We calculated the lattice parameter c and mean nearest-neighbour distance of 6 crystals of space group Pmm2 that contain nitrogen with optB86b-vdW, running the calculations in VASP 6.6.1. The table gathers the results.

```
crystal    c (Å)  mean nearest-neighbour distance (Å)
YScIn2N4   6.542                                2.307
ZrHfTi2N4  5.289                                2.179
WMoN2      4.958                                2.172
HfTi2TaN4  5.203                                2.161
HfTi2MoN4  5.118                                2.145
HfTi2VN4   5.094                                2.121
```

There is a tendency here, though not a strict law. A larger mean nearest-neighbour distance generally goes with a larger lattice parameter c. Not every pair follows this rule. WMoN2 has a larger mean nearest-neighbour distance than HfTi2MoN4 (2.172 Å against 2.145 Å), yet its lattice parameter c is smaller: 4.958 Å against 5.118 Å. Scanning the mean nearest-neighbour distance column, you will find the largest value for YScIn2N4, at 2.307 Å, and the smallest for HfTi2VN4, at 2.121 Å.